The table below gathers 14 crystals of space group P3m1 and gives their mean nearest-neighbour distance, formation energy, maximum zone-centre phonon frequency without LO shift and density, all calculated with PET-OMat-S in UPET 0.3.1.

```
crystal     mean nearest-neighbour distance (Å)  formation energy (eV/atom)  max. phonon at Γ, no LO shift (cm⁻¹)  density (g/cm³)
ZnPbTe2                                  2.8248                      -0.327                                   169              5.8
MgGeSnS3                                 2.7165                      -0.644                                   280              4.1
MnFePd9Pt                                2.7303                      -0.136                                   218             11.6
ZrSi5C6                                  1.9202                      -0.126                                   880              3.7
ZnPbTeSe                                 2.6787                      -0.421                                   175              5.7
In3SbP2                                  2.6417                      -0.140                                   299              4.9
Ti2WSiC4                                 1.9720                       0.037                                   772              5.9
TaGe2Pb2C                                2.4986                       0.710                                   741              8.9
Cs3BiSbCl9                               2.8916                      -1.647                                   289              3.4
HfTa2CrN4                                1.9887                      -0.827                                   582             10.4
Al2GaCu2                                 2.4830                      -0.131                                   316              5.5
TaSnPbC                                  2.3277                       0.706                                   636             10.0
Mg6TeS5                                  2.4898                      -1.304                                   384              2.4
Al3CoIr4                                 2.5613                      -0.409                                   381             13.5
```

In most cases, the crystals with the higher maximum zone-centre phonon frequency without LO shift turn out to be the ones with the smaller mean nearest-neighbour distance. The trend does not always hold. Cs3BiSbCl9 has a higher maximum zone-centre phonon frequency without LO shift than ZnPbTeSe (289 cm⁻¹ against 175 cm⁻¹), yet its mean nearest-neighbour distance is larger: 2.8916 Å compared with 2.6787 Å. Also at odds with the trend are TaGe2Pb2C and HfTa2CrN4. The maximum zone-centre phonon frequency without LO shift of TaGe2Pb2C is higher (741 cm⁻¹ against 582 cm⁻¹ for HfTa2CrN4), and yet HfTa2CrN4 shows a mean nearest-neighbour distance of 1.9887 Å while that of TaGe2Pb2C is 2.4986 Å, so it is TaGe2Pb2C whose mean nearest-neighbour distance is larger. The mean nearest-neighbour distance spans a range from 1.9202 Å for ZrSi5C6 up to 2.8916 Å for Cs3BiSbCl9.